For 11 crystals of four elements, we calculated the net spin moments per atom with PBE, using CP2K 2026.2, and collect the results here. Prior to these calculations, each structure was relaxed using LDA. The mean atomic mass column is taken from the formulas rather than computed.

| crystal | mean atomic mass (u) | net moment per atom (μB) |
|---|---|---|
| V2MnInO8 (C2/m) | 33 | 0.333 |
| V4CdHgO8 (F-43m) | 46 | 0.566 |
| Mn2Co4GeSb (R-3m) | 67 | 1.373 |
| TiVPb2S6 (Pmm2) | 71 | 0.100 |
| TiV2WO8 (Cmmm) | 38 | 0.290 |
| CaMnSO2 (P4/mmm) | 32 | 0.000 |
| TiVPb2Se6 (Pmm2) | 99 | 0.108 |
| RbYCuN2 (P-4m2) | 53 | 0.179 |
| MnFe2NiB4 (Pm) | 34 | 0.409 |
| CsTiSeS (Pmm2) | 73 | 0.248 |
| La2AlFeO6 (Fm-3m) | 46 | 0.472 |

Comparing mean atomic mass with net spin moment per atom across the table reveals no clear pattern. In this set, the net spin moment per atom is largest for Mn2Co4GeSb (1.373 μB) and smallest for CaMnSO2 (0.000 μB). Averaged over the 3 entries that contain sulfur, the net spin moment per atom is 0.116 μB. For the rest it is 0.466 μB.